Point defects in crystals that contain vanadium, calculated outward shift of the neighbours and maximum shift of a host atom

This page collects calculated outward shift of the neighbours and maximum shift of a host atom for 16 point defects in crystals that contain vanadium. The calculations were carried out in MACE 0.3.16 at the MACE-MPA-0 level.

| crystal | crystal structure | defect | mean outward shift of neighbours (Å) | max. shift of a host atom (Å) |
|---|---|---|---|---|
| V | bcc | V vacancy, cell of 31 atoms | 0.0 | 0.041 |
| ScVSi2 | Pmn2_1 | V-on-Si antisite (next to 4 Sc, 2 Si and 3 V), cell of 32 atoms | 0.0 | 0.162 |
| LuVO4 | I4_1/a | O vacancy, cell of 23 atoms | 0.1 | 0.355 |
| HfNb2VC4 | R3m | C vacancy (next to 3 Hf and 3 Nb), cell of 31 atoms | 0.1 | 0.078 |
| V4C3N | Pm-3m | N vacancy, cell of 31 atoms | 0.1 | 0.116 |
| Mg2VGaP4 | I-4 | Ga vacancy, cell of 31 atoms | -0.7 | 1.749 |
| TaV2 | cubic Laves | V vacancy, cell of 23 atoms | -0.1 | 0.075 |
| TaVBe2B2 | P-6m2 | Ta-on-Be antisite, cell of 24 atoms | 0.1 | 0.300 |
| TaNb2VO8 | Cmm2 | O vacancy (site 4 of 4), cell of 23 atoms | 0.1 | 0.279 |
| V6SiGe | Pm-3 | Si vacancy, cell of 31 atoms | 0.0 | 0.034 |
| MgV2O6 | C2/m | Mg-on-V antisite, cell of 27 atoms | 0.1 | 0.408 |
| TiVO4 | Cmmm | O vacancy (next to 2 Ti and 1 V), cell of 23 atoms | 0.3 | 0.340 |
| VZn3 | Cu3Au type | Zn-on-V antisite, cell of 32 atoms | 0.0 | 0.014 |
| TaVO5 | P4/nmm | V-on-Ta antisite, cell of 28 atoms | -0.1 | 0.197 |
| LiMgVO4 | Cmcm | Mg-on-Li antisite, cell of 28 atoms | 0.0 | 0.106 |
| Ta3VO10 | Amm2 | Ta vacancy (site 3 of 3), cell of 27 atoms | 0.0 | 0.401 |

Of all crystals in the table, the Zn-on-V antisite in VZn3 has the smallest maximum shift of a host atom (0.014 Å) and the Ga vacancy in Mg2VGaP4 the largest (1.749 Å). In this table, outward shift of the neighbours and maximum shift of a host atom do not appear to be related in any clear way. The mean maximum shift of a host atom is 0.754 Å for the 3 crystals that contain magnesium and 0.184 Å for all others.